Boron-doped crystals: substitution energy and change in volume per atom

The following table covers 7 boron-doped crystals. Their substitution energy and change in volume per atom are not measured values but results of PBEsol calculations that I carried out with VASP.

| crystal | crystal structure | defect | substitution energy (eV) | change in volume (%) |
|---|---|---|---|---|
| CdSiTeC | P3m1 | B-doped, cell of 36 atoms | 0.17 | -1.37 |
| SiSn5C6 | P31m | B-doped, cell of 36 atoms | 0.53 | 0.76 |
| TiMoCN | P3m1 | B-doped, cell of 32 atoms | 0.77 | 0.72 |
| ZnCuAgSiTe4 | I-4 | B-doped, cell of 32 atoms | 1.11 | -2.57 |
| SiP2 | Pa-3 | B-doped, cell of 24 atoms | 1.77 | -1.82 |
| ZnCu2GeSe4 | I-4 | B-doped, cell of 32 atoms | 2.28 | -1.98 |
| Zr2HfTiN2 | Amm2 | B-doped, cell of 24 atoms | 2.87 | 1.80 |

Sorting the crystals by change in volume per atom does not bring their substitution energies into any recognizable pattern.